# Calculated elastic constant C11, shear modulus and density of crystals of space group P4/mmm

Below you will find 10 crystals of space group P4/mmm, each with its elastic constant C11, shear modulus and density. These numbers were calculated, not measured: the method is MACE-MPA-0, and the program is MACE 0.3.16.

| crystal | C11 (GPa) | shear modulus (GPa) | density (g/cm³) |
|---|---|---|---|
| GaInSb2 | 73.38 | 18.5 | 6.712 |
| Gd4BiSbO4 | 130.14 | 32.8 | 8.183 |
| Al4CuPt | 183.88 | 40.6 | 5.929 |
| FeCu | 265.88 | 53.9 | 8.280 |
| Ba2MnCoO6 | 159.26 | 58.4 | 6.130 |
| TiTa3Ru2 | 277.52 | 60.0 | 13.356 |
| Ta2FeRu | 306.47 | 65.4 | 14.278 |
| Sr2ZrOsO6 | 253.11 | 66.8 | 6.668 |
| SrCaHf2O6 | 339.86 | 89.1 | 6.887 |
| RbLaGe2O6 | 265.88 | 106.6 | 6.526 |

As a general tendency, the elastic constant C11 is higher where the shear modulus is higher. The trend is not followed by RbLaGe2O6 and Ta2FeRu. The shear modulus of RbLaGe2O6 is higher (106.6 GPa, against 65.4 GPa for Ta2FeRu), while the elastic constant C11 of RbLaGe2O6, at 265.88 GPa, is lower than the 306.47 GPa of Ta2FeRu. The elastic constant C11 runs from 73.38 GPa for GaInSb2 up to 339.86 GPa for SrCaHf2O6.